Crystals of space group P2_1: minimum direct gap, volume per atom and formation energy

This table holds calculated minimum direct gap, volume per atom and formation energy for 11 crystals of space group P2_1. The method was PBE, run in the unnamed plane-wave code. The mean atomic mass is not a calculated result. It follows directly from the formula.

| crystal | minimum direct gap (eV) | volume per atom (Å³) | formation energy (eV/atom) | mean atomic mass (u) |
|---|---|---|---|---|
| SiGe | 0.6 | 21.973 | 0.0195 | 50.36 |
| Ru4Si3Ge | 0.3 | 13.622 | -0.5301 | 70.15 |
| YInPb2Te5 | 1.2 | 36.175 | -0.6396 | 139.57 |
| SnCO4 | 1.8 | 11.942 | -1.1851 | 32.45 |
| GeSnO4 | 2.4 | 17.151 | -1.4462 | 42.56 |
| TiSiN2O | 2.5 | 14.383 | -1.6778 | 23.99 |
| HfSiN2O | 3.7 | 15.907 | -1.7664 | 50.12 |
| TiSnO4 | 2.8 | 24.019 | -2.1521 | 38.43 |
| SiGeO4 | 4.0 | 15.465 | -2.1774 | 27.45 |
| ZrSnO4 | 3.0 | 28.241 | -2.2341 | 45.66 |
| ZrHfO4 | 3.8 | 11.922 | -3.4407 | 55.62 |

The mean atomic mass says little about the volume per atom here. The two do not follow each other in any clear way. YInPb2Te5 has the largest volume per atom in the table, at 36.175 Å³. ZrHfO4 has the smallest volume per atom, at 11.922 Å³.

PBE usually gives volumes slightly larger than measured. Densities therefore come out slightly too low.